Fermi velocity and lattice parameter a of crystals with the Heusler structure

The table below lists Fermi velocity and lattice parameter a for 13 crystals with the Heusler structure. All values were calculated with LDA in VASP.

| crystal | mean Fermi velocity (×10⁵ m/s) | a (Å) |
|---|---|---|
| MnGa2Ni | 3.6 | 5.69 |
| AlCo2Mo | 2.0 | 5.76 |
| MnCrGe2 | 3.0 | 5.81 |
| TiAlRu2 | 3.5 | 5.98 |
| CuRh2Sn | 5.4 | 6.08 |
| Al2AuPd | 12.5 | 6.16 |
| NiAg2Sn | 7.0 | 6.32 |
| InAuPd2 | 9.2 | 6.34 |
| LiIn2Ru | 6.6 | 6.37 |
| Mg2CdCu | 12.3 | 6.47 |
| Li2MgTl | 10.1 | 6.56 |
| Mg2CdAu | 13.0 | 6.59 |
| Mg2CdAg | 12.8 | 6.62 |

Mg2CdAu has the highest Fermi velocity in the table, at 13.0 ×10⁵ m/s. AlCo2Mo has the lowest, at 2.0 ×10⁵ m/s. Crystals with a higher Fermi velocity mostly have a larger lattice parameter a as well. It is a tendency, not a strict rule. Al2AuPd is one case that doesn't fit. Its Fermi velocity of 12.5 ×10⁵ m/s is higher than the 6.6 ×10⁵ m/s of LiIn2Ru. Its lattice parameter a of 6.16 Å is smaller than the 6.37 Å of LiIn2Ru. Moving one element down its group, we get Mg2CdCu 12.3 ×10⁵ m/s, Mg2CdAg 12.8 ×10⁵ m/s, Mg2CdAu 13.0 ×10⁵ m/s. The Fermi velocity is higher at each step.